**Calculated longitudinal speed of sound and elastic constant C12 of crystals that contain lutetium**

This table holds calculated longitudinal speed of sound and elastic constant C12 for 11 crystals that contain lutetium. The calculations used PBEsol and were run in the unnamed plane-wave code.

| crystal | structure | longitudinal speed of sound (km/s) | C12 (GPa) |
|---|---|---|---|
| LuGaO3 | P6_3cm | 5.89 | 117 |
| LaLu | WC type | 2.63 | 20 |
| Lu2Hf2O7 | Fd-3m | 5.62 | 108 |
| LaLuAl2O6 | P-3m1 | 6.46 | 127 |
| LuCo4P2 | P4_2/mnm | 6.28 | 172 |
| LiLu | CsCl type | 3.15 | 26 |
| Lu2Ge2O7 | Fd-3m | 6.66 | 122 |
| Lu2ScAlO6 | P-6m2 | 6.33 | 138 |
| LuAu | CsCl type | 3.33 | 84 |
| Lu2C | R-3m | 3.54 | 53 |
| LuB2C2 | P4/mbm | 6.91 | 248 |

LuB2C2 has the highest longitudinal speed of sound in the table, at 6.91 km/s. LaLu has the lowest, at 2.63 km/s. The longitudinal speed of sound and the elastic constant C12 tend to increase together in this table. The tendency does not hold for Lu2Ge2O7 and LuCo4P2. Here Lu2Ge2O7 has the higher longitudinal speed of sound, 6.66 km/s against 6.28 km/s, but a lower elastic constant C12, 122 GPa against 172 GPa. Averaged over the 5 crystals that contain oxygen, the longitudinal speed of sound is 6.19 km/s. Over the remaining crystals it is 4.31 km/s.